Calculated net spin moment per atom, ionisation energy, electron affinity and surface energy for films with (11-20) faces

This memo covers 6 films with (11-20) faces. For each one the table gives the net spin moment per atom, ionisation energy, electron affinity and surface energy, calculated with PBE in CP2K 2026.2.

```
crystal           crystal structure    film  net moment per atom (μB)  ionisation energy (eV)  electron affinity (eV)  surface energy (J/m²)
La2AlFeO6(11-20)                R-3  11.1 Å                      0.50                    5.00                     4.4                   0.97
CrAuS2(11-20)                  R-3m   7.1 Å                      0.75                    5.32                     5.0                   0.63
MnZnSO(11-20)                  P3m1   5.5 Å                      1.25                    4.72                     3.9                   0.47
TiInAs2(11-20)                 P3m1   6.3 Å                      0.09                    4.78                     4.7                   0.37
KTiS2(11-20)                   R-3m   5.5 Å                      0.08                    3.14                     3.0                   0.33
MnCdPI(11-20)                  P3m1   3.9 Å                      1.25                    4.67                     4.1                   0.11
```

MnZnSO(11-20) and TiInAs2(11-20) have nearly the same ionisation energy (4.72 eV and 4.78 eV) but clearly different net spin moments per atom (1.25 μB and 0.09 μB). Knowing the ionisation energy of a crystal in this set tells me little about its net spin moment per atom.